## Calculated refractive index and shear modulus of crystals that contain tellurium

The following table holds calculated refractive index and shear modulus for 8 crystals that contain tellurium. The calculations used PBEsol and were run in VASP.

```
crystal,long-wavelength refractive index,shear modulus (GPa)
In2TeS4 (I4/m),2.88,15
Mg3Zn2CdTe6 (Cm),2.69,15
Mg2Zn2CdTe5 (Imm2),2.74,16
SrCa3Te4 (Pm-3m),2.59,24
Mg4TeS3 (Pm-3m),2.50,46
SrPtTeO6 (P312),2.12,46
SrZrTeO2 (P4/mmm),2.69,49
Be6TeS5 (Cm),2.43,60
```

Crystals with a higher refractive index tend to have a lower shear modulus, though not without exception. Mg2Zn2CdTe5 and Mg3Zn2CdTe6 go against this tendency: Mg2Zn2CdTe5 has the higher refractive index of the two (2.74 against 2.69), yet its shear modulus, 16 GPa, is higher than that of Mg3Zn2CdTe6, 15 GPa.

Calculations of this kind do not show whether all of these crystals can be made, and some of them exist only on paper.